**Crystals of space group Amm2 that contain silver: volume per atom and density of states near the Fermi level**

We calculate the volume per atom and density of states near the Fermi level of 7 crystals of space group Amm2 that contain silver with PBE in CP2K, and the following table reports the results. The column of mean atomic masses follows from the formulas and owes nothing to the calculations.

| crystal | mean atomic mass (u) | volume per atom (Å³) | DOS within 0.2 eV of the Fermi level (states/eV per atom) |
|---|---|---|---|
| Ca2InAg | 75.7 | 29.220 | 0.8 |
| Ca2GaAg | 64.4 | 27.252 | 0.8 |
| Ag3Sn4 | 114.1 | 23.983 | 0.4 |
| Al2Ni2CuAg | 57.1 | 15.639 | 0.4 |
| In4Ag3 | 111.8 | 22.746 | 0.4 |
| Al2NiCu2Ag3 | 70.4 | 14.842 | 0.4 |
| Al4Ag3 | 61.6 | 17.345 | 0.3 |

The density of states near the Fermi level and the volume per atom largely move together: where the density of states near the Fermi level is higher, the volume per atom is usually larger too. One exception concerns Al2NiCu2Ag3 and Al4Ag3: Al2NiCu2Ag3 has the higher density of states near the Fermi level, 0.4 states/eV per atom compared with 0.3 states/eV per atom, but its volume per atom, 14.842 Å³, is smaller than the 17.345 Å³ of Al4Ag3. Averaged over the 3 crystals that contain aluminium, the volume per atom is 15.942 Å³. For the rest of the table it is 25.800 Å³. For the volume per atom, Ca2InAg marks the upper end of the table at 29.220 Å³, and Al2NiCu2Ag3 marks the lower end at 14.842 Å³. Volumes from PBE typically exceed measured ones by a small amount, which makes the densities slightly too low.